Films that contain sulfur: calculated surface energy, minimum direct gap and ionisation energy

The following data cover 10 films that contain sulfur. For each crystal they give the surface energy, minimum direct gap and ionisation energy, calculated with r2SCAN in VASP.

```
crystal            crystal structure    film  surface energy (J/m²)  minimum direct gap (eV)  ionisation energy (eV)
CaSO4(100)                      Cmcm   3.5 Å                    0.4                     5.89                     7.5
SnS2(110)                      I-42d   8.1 Å                    0.6                     2.04                     6.8
Be4CdSe2S3(11-20)                R3m   3.6 Å                    0.3                     3.66                     6.7
Na3SbS4(001)                   I-43m  10.7 Å                    0.3                     2.57                     6.5
CdZnS2(11-20)                   P3m1   3.9 Å                    0.3                     3.10                     6.5
Cd5Se2S3(010)                     Cm   4.2 Å                    0.3                     2.41                     6.1
ZnCd2Se2S(100)                 I-4m2  10.5 Å                    0.4                     1.83                     5.9
CdS(10-10)                 NiAs type   6.6 Å                    0.5                     1.25                     5.9
Pb3Se2S(11-20)                 P-3m1   4.3 Å                    0.2                     2.05                     4.9
K4HfCS6(010)                    Imm2  17.0 Å                    0.3                     2.02                     4.8
```

CaSO4(100) shows the highest ionisation energy in the table, with 7.5 eV. K4HfCS6(010) lies at the other end, with 4.8 eV. In most cases, a larger minimum direct gap goes with a higher ionisation energy. One exception concerns Na3SbS4(001) and SnS2(110). Of the two, Na3SbS4(001) has the larger minimum direct gap, at 2.57 eV compared with 2.04 eV. Its ionisation energy of 6.5 eV is nevertheless lower than the 6.8 eV found for SnS2(110). K4HfCS6(010) likewise breaks the pattern relative to CdS(10-10). It has the larger minimum direct gap of the two, 2.02 eV compared with 1.25 eV. Its ionisation energy is nonetheless lower, 4.8 eV compared with 5.9 eV. SnS2(110) and Pb3Se2S(11-20) have nearly the same minimum direct gap, 2.04 eV and 2.05 eV. Their ionisation energies differ clearly, at 6.8 eV and 4.9 eV.